This table brings together 11 point defects in crystals that contain molybdenum and their distance to the site's neighbours and maximum gap near the Fermi level. The numbers come from PBEsol calculations run in the unnamed code.

\begin{tabular}{lrrrr}
\hline
crystal & crystal structure & defect & mean distance to neighbours (Å) & max. gap near the Fermi level (eV) \\
\hline
Zr2WMoO10 & Cm & 10\% N & 1.82 & 0.4 \\
Na2MoO4 & spinel & Ta-doped, cell of 56 atoms & 1.86 & 4.3 \\
WMoO6 & P4mm & Ta-doped, cell of 32 atoms & 1.93 & 0.5 \\
Ba3SrMo4O16 & P1 & F-doped, cell of 48 atoms & 2.04 & 3.2 \\
ZnMoO4 & P2/c & Cu-doped, cell of 24 atoms & 2.07 & 1.0 \\
CaMoO4 & I4\_1/a & S-doped, cell of 24 atoms & 2.17 & 2.2 \\
MoSeS & – & P-doped, sheet, cell of 36 atoms & 2.38 & 1.2 \\
MoSe2 & – & 4.17\% P, sheet & 2.41 & 1.5 \\
WMoSe4 & – & P-doped, sheet, cell of 36 atoms & 2.44 & 1.5 \\
WMoTe4 & – & 4.17\% Br, sheet & 2.58 & 1.0 \\
MoS2 & – & Br-doped, sheet, cell of 36 atoms & 2.62 & 1.6 \\
\hline
\end{tabular}

The distance to the site's neighbours ranges from 1.82 Å for Zr2WMoO10 with 10% N up to 2.62 Å for Br-doped MoS2. The maximum gap near the Fermi level does not follow the distance to the site's neighbours in any obvious way across this set of crystals. The mean distance to the site's neighbours is 1.98 Å among the 6 crystals that contain oxygen, compared with 2.49 Å among the rest.